On the estimated Vickers hardness, volume per atom and transverse speed of sound of crystals of space group Cm

The table lists estimated Vickers hardness, volume per atom and transverse speed of sound for 12 crystals of space group Cm, calculated with PET-MAD-S 1.6 in UPET.

\begin{tabular}{lrrr}
\hline
crystal & estimated Vickers hardness (GPa) & volume per atom (Å³) & transverse speed of sound (km/s) \\
\hline
Al5In2Sb6As & 3.9 & 29.9 & 2.4 \\
Al6Sb5As & 4.4 & 28.4 & 2.6 \\
Ga6Sb4AsP & 5.3 & 26.2 & 2.6 \\
Al4Sb2AsP & 5.3 & 25.3 & 3.1 \\
SiGe8Sn & 5.5 & 23.7 & 2.7 \\
AlGaIn2P4 & 5.8 & 22.9 & 3.1 \\
AlGaInP3 & 6.2 & 22.0 & 3.3 \\
Al5Ga3As4P4 & 6.4 & 22.1 & 3.4 \\
Al8As5P3 & 6.4 & 22.0 & 3.6 \\
Ge9C & 7.5 & 20.3 & 3.0 \\
AlGaIn4N6 & 11.1 & 13.9 & 3.4 \\
Al2GaIn2N5 & 14.1 & 12.5 & 4.1 \\
\hline
\end{tabular}

Where the transverse speed of sound is higher, the estimated Vickers hardness is usually higher too. One case against the tendency is AlGaInP3 versus Ge9C: transverse speed of sound 3.3 km/s against 3.0 km/s, but estimated Vickers hardness 6.2 GPa against 7.5 GPa, so the estimated Vickers hardness of AlGaInP3 is lower. Crystals that contain antimony (4 in all) average 2.7 km/s in transverse speed of sound, against 3.3 km/s for the remaining ones.